The calculations cover 11 crystals that contain ruthenium. They were run with PBE in CP2K 2026.2. The table collects the resulting density of states near the Fermi level and formation energy. The mean atomic mass is not a calculated result. It follows directly from the formula.

<table>
<tr><th>crystal</th><th>DOS within 0.2 eV of the Fermi level (states/eV per atom)</th><th>formation energy (eV/atom)</th><th>mean atomic mass (u)</th></tr>
<tr><td>AgIrRu2 (Pmmm)</td><td>1.15</td><td>0.3724</td><td>125.6</td></tr>
<tr><td>IrRuGe (P4/nmm)</td><td>1.41</td><td>0.1492</td><td>122.0</td></tr>
<tr><td>Ru3W (R-3m)</td><td>1.53</td><td>0.3948</td><td>121.8</td></tr>
<tr><td>TaZn2Ru (Heusler)</td><td>0.43</td><td>0.0950</td><td>103.2</td></tr>
<tr><td>Co6RuW (P-6m2)</td><td>0.97</td><td>0.0568</td><td>79.8</td></tr>
<tr><td>PdRu3Si3Ge (Pm)</td><td>0.51</td><td>-0.4566</td><td>70.8</td></tr>
<tr><td>ZrRu2N3 (I4/mmm)</td><td>0.55</td><td>-0.1412</td><td>55.9</td></tr>
<tr><td>BaSrRuSnO6 (I-4)</td><td>0.39</td><td>-1.8550</td><td>54.1</td></tr>
<tr><td>TiRuSi2 (Pmn2_1)</td><td>0.64</td><td>-0.5634</td><td>51.3</td></tr>
<tr><td>Co2RuSi6 (Immm)</td><td>0.47</td><td>-0.3229</td><td>43.0</td></tr>
<tr><td>CaRuSO2 (P4/mmm)</td><td>0.57</td><td>-1.2802</td><td>41.0</td></tr>
</table>

Crystals with a higher formation energy mostly have a higher density of states near the Fermi level as well. This is a tendency, not a strict rule. Compare TaZn2Ru with TiRuSi2. The formation energy of TaZn2Ru is higher, 0.0950 eV/atom against -0.5634 eV/atom. But the density of states near the Fermi level of TaZn2Ru is lower, 0.43 states/eV per atom against 0.64 states/eV per atom. Co2RuSi6 and CaRuSO2 give another counterexample. Here Co2RuSi6 has a higher formation energy than CaRuSO2, at -0.3229 eV/atom versus -1.2802 eV/atom. But the density of states near the Fermi level of Co2RuSi6 is lower, at 0.47 states/eV per atom versus 0.57 states/eV per atom. The density of states near the Fermi level is highest for Ru3W (1.53 states/eV per atom). It is lowest for BaSrRuSnO6 (0.39 states/eV per atom).

Calculations of this kind do not show whether all of these crystals can be made. Some of them exist only on paper.